Here we collect the substitution energy, change in volume per atom and distance to the site's neighbours of 9 zinc-doped crystals that contain selenium. Every value was calculated with MACE-MPA-0+D3(BJ), using MACE 0.3.16.

```json
[
  {"crystal": "Ga3InSe4", "crystal structure": "P3m1", "defect": "Zn-doped, cell of 32 atoms", "substitution energy (eV)": 0.24, "change in volume (%)": -0.547, "mean distance to neighbours (Å)": 2.45},
  {"crystal": "In5AgSe4S4", "crystal structure": "P-42m", "defect": "Zn-doped, cell of 28 atoms", "substitution energy (eV)": 0.20, "change in volume (%)": -2.446, "mean distance to neighbours (Å)": 2.43},
  {"crystal": "Ga3InSe3S", "crystal structure": "P3m1", "defect": "Zn-doped, cell of 32 atoms", "substitution energy (eV)": 0.53, "change in volume (%)": 0.733, "mean distance to neighbours (Å)": 2.52},
  {"crystal": "GaSe", "crystal structure": "P6_3/mmc", "defect": "Zn-doped, cell of 32 atoms", "substitution energy (eV)": 0.55, "change in volume (%)": 0.989, "mean distance to neighbours (Å)": 2.46},
  {"crystal": "InSe", "crystal structure": "P6_3/mmc", "defect": "Zn-doped, cell of 32 atoms", "substitution energy (eV)": 0.43, "change in volume (%)": -0.456, "mean distance to neighbours (Å)": 2.55},
  {"crystal": "Mg2Al2Se5", "crystal structure": "P-3m1", "defect": "Zn-doped, cell of 36 atoms", "substitution energy (eV)": 0.83, "change in volume (%)": 0.934, "mean distance to neighbours (Å)": 2.47},
  {"crystal": "Sb4Te5Se", "crystal structure": "R-3m", "defect": "Zn-doped, cell of 30 atoms", "substitution energy (eV)": 0.05, "change in volume (%)": -1.804, "mean distance to neighbours (Å)": 2.83},
  {"crystal": "Ga4SeS3", "crystal structure": "Cm", "defect": "Zn-doped, cell of 32 atoms", "substitution energy (eV)": 0.45, "change in volume (%)": 0.600, "mean distance to neighbours (Å)": 2.43},
  {"crystal": "Cd2TeSe", "crystal structure": "P3m1", "defect": "Zn-doped, cell of 32 atoms", "substitution energy (eV)": -0.13, "change in volume (%)": -1.374, "mean distance to neighbours (Å)": 2.61}
]
```

On the whole, crystals with a larger change in volume per atom also have a higher substitution energy, though not every pair follows this. Zn-doped Cd2TeSe goes against this: its change in volume per atom is larger than that of Zn-doped In5AgSe4S4 (-1.374 % against -2.446 %), yet its substitution energy is lower (-0.13 eV against 0.20 eV).

All defects here are neutral. Their energies refer to atoms exchanged with the pure elements.